### A comparison of maximum zone-centre phonon frequency without LO shift, Fermi velocity and Young's modulus across crystals that contain iridium

Listed below are the maximum zone-centre phonon frequency without LO shift, Fermi velocity and Young's modulus of 6 crystals that contain iridium, each of them calculated at the LDA level with VASP 6.6.1.

```json
[
  {"crystal": "AlCuIr2", "structure": "P4/mmm", "max. phonon at Γ, no LO shift (cm⁻¹)": 329.31, "mean Fermi velocity (×10⁵ m/s)": 3.12, "Young's modulus (GPa)": 294},
  {"crystal": "NiIr3", "structure": "P4/mmm", "max. phonon at Γ, no LO shift (cm⁻¹)": 257.62, "mean Fermi velocity (×10⁵ m/s)": 4.17, "Young's modulus (GPa)": 504},
  {"crystal": "HfIr3", "structure": "Cu3Au type", "max. phonon at Γ, no LO shift (cm⁻¹)": 181.95, "mean Fermi velocity (×10⁵ m/s)": 5.24, "Young's modulus (GPa)": 446},
  {"crystal": "IrRu", "structure": "P4/mmm", "max. phonon at Γ, no LO shift (cm⁻¹)": 181.53, "mean Fermi velocity (×10⁵ m/s)": 7.24, "Young's modulus (GPa)": 621},
  {"crystal": "Al2CuIr", "structure": "Heusler", "max. phonon at Γ, no LO shift (cm⁻¹)": 325.75, "mean Fermi velocity (×10⁵ m/s)": 8.26, "Young's modulus (GPa)": 143},
  {"crystal": "LiGa2Ir", "structure": "Heusler", "max. phonon at Γ, no LO shift (cm⁻¹)": 385.68, "mean Fermi velocity (×10⁵ m/s)": 8.26, "Young's modulus (GPa)": 119}
]
```

The Young's modulus and the maximum zone-centre phonon frequency without LO shift tend to run in opposite directions here: a higher Young's modulus usually goes together with a lower maximum zone-centre phonon frequency without LO shift. An exception can be seen in AlCuIr2 compared with Al2CuIr, since AlCuIr2 has a higher Young's modulus (294 GPa as opposed to 143 GPa) but a higher maximum zone-centre phonon frequency without LO shift (329.31 cm⁻¹ as opposed to 325.75 cm⁻¹). The highest maximum zone-centre phonon frequency without LO shift in the table is found for LiGa2Ir, namely 385.68 cm⁻¹, and the lowest for IrRu, namely 181.53 cm⁻¹.